The table lists the band gaps of 11 crystals of space group Imma, calculated with HSE06 in VASP. The column of mean atomic mass is taken from the formula alone.

| crystal | band gap (eV) | mean atomic mass (u) |
|---|---|---|
| BaLiCuO2 | 3.492 | 48 |
| PbZrO3 | 3.165 | 69 |
| MgZrO3 | 4.799 | 33 |
| Ca3SiO | 0.616 | 33 |
| Y2Cu2SeSO2 | 2.539 | 56 |
| SrZrO3 | 5.171 | 45 |
| Be4SO3 | 5.526 | 15 |
| MgAlGaO4 | 5.812 | 26 |
| SrSnO3 | 3.494 | 51 |
| Sr3SiO | 0.616 | 61 |
| SnSO | 1.931 | 56 |

In most pairs of crystals, the one with the larger band gap has the lower mean atomic mass. PbZrO3 goes against this: its band gap is larger than that of Ca3SiO (3.165 eV against 0.616 eV), yet its mean atomic mass is higher (69 u against 33 u).